We list 8 crystals of space group P3m1 in the table below. Each row shows the density of states at the Fermi level, mean nearest-neighbour distance and maximum zone-centre phonon frequency without LO shift of one crystal. These values were computed with PBEsol in the unnamed code.

```
crystal,DOS at the Fermi level (states/eV per atom),mean nearest-neighbour distance (Å),"max. phonon at Γ, no LO shift (cm⁻¹)"
InAgSe2,0.21,2.58,214.35
GaInSbN,0.24,2.18,535.70
InBSbN,0.15,1.89,851.53
Ge7Pb,0.16,2.49,266.73
MgCu3O4,0.96,1.93,581.32
AlInCO,0.18,2.00,689.97
InTlSbN,0.43,2.38,491.98
Ga2PN,0.11,2.06,564.12
```

In this table, the maximum zone-centre phonon frequency without LO shift and the density of states at the Fermi level show no clear relation. The highest density of states at the Fermi level belongs to MgCu3O4. The lowest density of states at the Fermi level belongs to Ga2PN.